We calculated the density, minimum direct gap and volume per atom of 13 crystals of space group C2/m with r2SCAN, using VASP. The results are collected in the table. The mean atomic mass needed no calculation beyond the formula.

```
crystal,density (g/cm³),minimum direct gap (eV),mean atomic mass (u),volume per atom (Å³)
Al2O3,3.62,5.87,20.39,9.352
Ge3SnO8,6.43,2.04,38.72,10.006
NaBiO3,6.19,1.62,55.99,15.009
LiGaSiO4,4.26,4.37,24.11,9.405
Zr2HfSiO8,6.29,3.05,43.08,11.373
NaLaScNbO6,5.15,3.60,39.58,12.770
Pb4Te3S,7.91,1.02,155.46,32.635
MgZnSiO4,4.11,4.08,25.97,10.484
LaCN,5.33,0.81,54.98,17.142
YInN2,7.02,1.84,57.94,13.698
Li5NbO5,3.26,3.67,18.87,9.618
Mg6Te5Se,4.72,1.05,71.90,25.274
V2CdO6,4.20,2.88,34.48,13.630
```

There was a general trend in the table for the mean atomic mass to be higher when the volume per atom was larger. The trend did not hold for LaCN and YInN2: LaCN had the larger volume per atom (17.142 Å³, against 13.698 Å³ for YInN2), but its mean atomic mass, 54.98 u, was lower than that of YInN2, 57.94 u. The volume per atom ranged from 9.352 Å³ for Al2O3 to 32.635 Å³ for Pb4Te3S. For the 9 crystals that contain oxygen, the mean volume per atom came to 11.294 Å³, compared with 22.187 Å³ for the others.